Calculated density of states near the Fermi level and work function for films that contain niobium

This table gives calculated values of the density of states near the Fermi level and work function for 9 films that contain niobium. All calculations were carried out with rev-vdW-DF2 in VASP 6.6.1. Before these calculations, all structures were relaxed using PBEsol.

```
crystal,crystal structure,film,DOS within 0.2 eV of the Fermi level (states/eV per atom),work function (eV)
Nb2N3(10-10),P-3m1,10.4 Å,0.3,3.74
TiNb(100),Cmmm,4.8 Å,1.5,3.77
TiNbSi2(010),Immm,4.5 Å,0.6,3.96
NbN(11-20),WC type,8.8 Å,0.5,4.35
TiNbSi4(110),F222,8.3 Å,0.5,4.44
NbW2Si6(001),Fmmm,20.5 Å,0.4,4.63
TaNbRu2(100),P2/m,13.5 Å,0.6,4.65
TaNbW(001),–,"14 Å, Nb at the surface",0.7,4.88
Nb2Mo5B14(11-20),–,"11 Å, Nb at the surface",0.4,5.02
```

In this table there is no clear relation between the density of states near the Fermi level and the work function. Averaged over the 3 crystals that contain titanium, the work function is 4.06 eV. The remaining crystals average 4.54 eV.